For 16 crystals of three elements, mean nearest-neighbour distance, elastic constant C13, transverse speed of sound and elastic constant C12 were computed. The method was MACE-MPA-0, and the program was MACE 0.3.16. The table shows the results.

```json
[
  {"crystal": "AuRhSn2", "structure": "P-3m1", "mean nearest-neighbour distance (Å)": 2.7297, "C13 (GPa)": 71.1, "transverse speed of sound (km/s)": 1.65, "C12 (GPa)": 90.28},
  {"crystal": "CdCuO2", "structure": "R3m", "mean nearest-neighbour distance (Å)": 2.0410, "C13 (GPa)": 73.3, "transverse speed of sound (km/s)": 1.72, "C12 (GPa)": 85.42},
  {"crystal": "Al2CuAg", "structure": "P4/mmm", "mean nearest-neighbour distance (Å)": 2.6575, "C13 (GPa)": 82.8, "transverse speed of sound (km/s)": 1.93, "C12 (GPa)": 82.45},
  {"crystal": "LaCd2Ge2", "structure": "P-3m1", "mean nearest-neighbour distance (Å)": 2.8459, "C13 (GPa)": 35.5, "transverse speed of sound (km/s)": 2.04, "C12 (GPa)": 40.94},
  {"crystal": "AlCu2Ag", "structure": "R3m", "mean nearest-neighbour distance (Å)": 2.6044, "C13 (GPa)": 66.0, "transverse speed of sound (km/s)": 2.19, "C12 (GPa)": 79.54},
  {"crystal": "Hf3Sn3N8", "structure": "R-3m", "mean nearest-neighbour distance (Å)": 2.1360, "C13 (GPa)": 88.6, "transverse speed of sound (km/s)": 2.96, "C12 (GPa)": 116.03},
  {"crystal": "Ga5As2P3", "structure": "R3m", "mean nearest-neighbour distance (Å)": 2.4087, "C13 (GPa)": 42.1, "transverse speed of sound (km/s)": 3.00, "C12 (GPa)": 49.45},
  {"crystal": "Al2In3P5", "structure": "R3m", "mean nearest-neighbour distance (Å)": 2.4712, "C13 (GPa)": 47.0, "transverse speed of sound (km/s)": 3.02, "C12 (GPa)": 57.00},
  {"crystal": "FeNi6Sn", "structure": "P4/mmm", "mean nearest-neighbour distance (Å)": 2.5207, "C13 (GPa)": 150.4, "transverse speed of sound (km/s)": 3.10, "C12 (GPa)": 144.41},
  {"crystal": "ZrCdO3", "structure": "R3c", "mean nearest-neighbour distance (Å)": 2.1171, "C13 (GPa)": 115.9, "transverse speed of sound (km/s)": 3.10, "C12 (GPa)": 142.04},
  {"crystal": "GaCo3Ge2", "structure": "P6/mmm", "mean nearest-neighbour distance (Å)": 2.4156, "C13 (GPa)": 84.3, "transverse speed of sound (km/s)": 3.30, "C12 (GPa)": 108.69},
  {"crystal": "CaTa2O6", "structure": "P4_2/mnm", "mean nearest-neighbour distance (Å)": 2.0356, "C13 (GPa)": 106.5, "transverse speed of sound (km/s)": 3.37, "C12 (GPa)": 142.68},
  {"crystal": "MoSiAs", "structure": "P4/nmm", "mean nearest-neighbour distance (Å)": 2.5716, "C13 (GPa)": 131.8, "transverse speed of sound (km/s)": 3.40, "C12 (GPa)": 170.41},
  {"crystal": "YInN2", "structure": "P4/mmm", "mean nearest-neighbour distance (Å)": 2.4044, "C13 (GPa)": 88.4, "transverse speed of sound (km/s)": 3.65, "C12 (GPa)": 67.95},
  {"crystal": "Al2GaCo3", "structure": "P4/mmm", "mean nearest-neighbour distance (Å)": 2.4751, "C13 (GPa)": 136.6, "transverse speed of sound (km/s)": 3.81, "C12 (GPa)": 137.21},
  {"crystal": "ScInN2", "structure": "P4/nmm", "mean nearest-neighbour distance (Å)": 2.2438, "C13 (GPa)": 112.1, "transverse speed of sound (km/s)": 4.01, "C12 (GPa)": 65.18}
]
```

- A higher elastic constant C13 mostly goes with a higher transverse speed of sound.
- FeNi6Sn and YInN2 break the trend. The elastic constant C13 is higher for FeNi6Sn (150.4 GPa) than for YInN2 (88.4 GPa). The transverse speed of sound is lower for FeNi6Sn (3.10 km/s) than for YInN2 (3.65 km/s).
- The mean transverse speed of sound is 1.95 km/s for the 3 crystals that contain copper. It is 3.11 km/s for the rest.